What follows is a set of 13 films with (100) faces, with the ionisation energy, minimum direct gap and electron affinity of each worked out by calculation with PBEsol in SIESTA. The structures used here come from an earlier relaxation with r2SCAN, a different method from the one used for the values.

| crystal | crystal structure | film | ionisation energy (eV) | minimum direct gap (eV) | electron affinity (eV) |
|---|---|---|---|---|---|
| La2BiN(100) | P4/nmm | 9.5 Å | 2.661 | 0.5 | 2.1 |
| HfO2(100) | Pca2_1 | 7.8 Å | 7.029 | 4.1 | 3.0 |
| Pb2SeS(100) | P4/nmm | 4.3 Å | 4.685 | 1.7 | 3.1 |
| YSc4N5(100) | C2/m | 13.9 Å | 3.604 | 0.3 | 3.3 |
| Ca3H2I4(100) | I4/mmm | 4.5 Å | 5.982 | 2.5 | 3.5 |
| AlGa2N3(100) | Cmc2_1 | 9.5 Å | 5.868 | 2.3 | 3.6 |
| ZrSeO(100) | P4/nmm | 5.5 Å | 4.878 | 0.8 | 4.0 |
| Li2GePbS4(100) | I-42m | 16.2 Å | 6.040 | 2.0 | 4.2 |
| Al5As3P2(100) | I-4m2 | 7.9 Å | 5.315 | 1.6 | 4.2 |
| Cd5TeSe2S2(100) | I-4m2 | 8.6 Å | 5.485 | 1.3 | 4.2 |
| CuSbS2(100) | Pnma | 15.0 Å | 5.047 | 0.6 | 4.8 |
| Cu2GeS3(100) | Imm2 | 7.5 Å | 5.282 | 0.3 | 5.0 |
| GeO2(100) | rutile | 4.4 Å | 8.497 | 2.7 | 5.9 |

Where the ionisation energy is higher, the minimum direct gap is usually larger as well. The comparison of Cu2GeS3(100) with Pb2SeS(100) goes against the trend. With 5.282 eV to 4.685 eV, Cu2GeS3(100) has the higher ionisation energy, but with 0.3 eV to 1.7 eV, its minimum direct gap is the smaller of the two. Among the 3 crystals that contain oxygen, the mean minimum direct gap comes to 2.5 eV, whereas the other crystals average 1.3 eV.